Using VASP, we computed the ionisation energy and electron affinity of 6 films with (11-20) faces at the vdW-DF-cx level. The results are listed in the table. The structures entering the calculations were taken from an earlier relaxation with PBEsol.

```
crystal	crystal structure	film	ionisation energy (eV)	electron affinity (eV)
InCuTeS(11-20)	R3m	8.4 Å	4.921	4.745
CdZnS2(11-20)	R3m	7.9 Å	6.100	4.097
CdHgS2(11-20)	P3m1	4.1 Å	5.941	4.085
Ga3SbAs2(11-20)	P3m1	8.2 Å	4.852	4.069
SnPbSeS(11-20)	R3m	8.4 Å	4.554	3.659
Na6BiSb(11-20)	P-6m2	13.4 Å	3.606	3.527
```

The electron affinity ranges from 3.527 eV for Na6BiSb(11-20) to 4.745 eV for InCuTeS(11-20). The electron affinity and the ionisation energy are positively correlated: where the electron affinity is larger, the ionisation energy is usually higher too. For InCuTeS(11-20) and CdZnS2(11-20) the trend is reversed: InCuTeS(11-20) has the larger electron affinity of the two (4.745 eV against 4.097 eV), while its ionisation energy is lower (4.921 eV against 6.100 eV). The electron affinity of CdZnS2(11-20) (4.097 eV) is close to that of Ga3SbAs2(11-20) (4.069 eV), while the ionisation energy of CdZnS2(11-20) (6.100 eV) departs clearly from that of Ga3SbAs2(11-20) (4.852 eV).